Calculated with PBE in VASP, the density and volume per atom of 9 crystals with the fluorite structure are summarized in the following table. The mean atomic mass is not a calculated quantity but follows directly from the chemical formula.

\begin{tabular}{lrrr}
\hline
crystal & mean atomic mass (u) & density (g/cm³) & volume per atom (Å³) \\
\hline
AlPt2 & 139.05 & 14.05 & 16.43 \\
TlRh2 & 136.73 & 11.36 & 19.99 \\
InRu2 & 105.65 & 9.21 & 19.04 \\
InAs2 & 88.22 & 5.85 & 25.05 \\
GaSe2 & 75.89 & 5.49 & 22.94 \\
MnBr2 & 71.58 & 4.56 & 26.07 \\
KAl2 & 31.02 & 1.46 & 35.37 \\
LiS2 & 23.69 & 2.42 & 16.29 \\
MgH2 & 8.77 & 1.63 & 8.94 \\
\hline
\end{tabular}

For these crystals, knowing the volume per atom gives little indication of the density. Density is the mean atomic mass divided by the volume per atom. With the mass in u and the volume in Å³, multiplying by 1.6605 gives the density in g/cm³. Among the crystals listed, the largest volume per atom is found for KAl2, at 35.37 Å³, while MgH2 has the smallest, at 8.94 Å³.